Calculations with WC in FLEUR provided the band gaps of 9 crystals of space group Pnma, which are listed in the table below. Before these calculations, all structures were relaxed with r2SCAN. The column with the mean atomic mass is derived from the formula and not from any calculation.

```
crystal	mean atomic mass (u)	band gap (eV)
CaH2	14.0	2.9
SrH2	29.9	3.0
TaSi	104.5	0.0
MgCuP	39.6	0.0
RuGe	86.8	0.0
FeB2	25.8	0.4
MgH2	8.8	1.7
BaH2	46.4	2.7
IrGe	132.4	0.0
```

In the series MgH2 1.7 eV, CaH2 2.9 eV, SrH2 3.0 eV, BaH2 2.7 eV, one element is replaced by the next heavier member of its group, but the band gap does not change in one direction throughout. For most pairs of crystals, the one with the larger band gap has the lower mean atomic mass. The comparison of SrH2 with MgH2 departs from the trend: the band gap is 3.0 eV for SrH2 and 1.7 eV for MgH2, but the mean atomic mass is 29.9 u and 8.8 u, so SrH2 has the higher value. Averaged over the 4 crystals that contain hydrogen, the band gap is 2.6 eV. For the remaining crystals the mean is 0.1 eV. Band gaps calculated with WC are usually smaller than measured ones.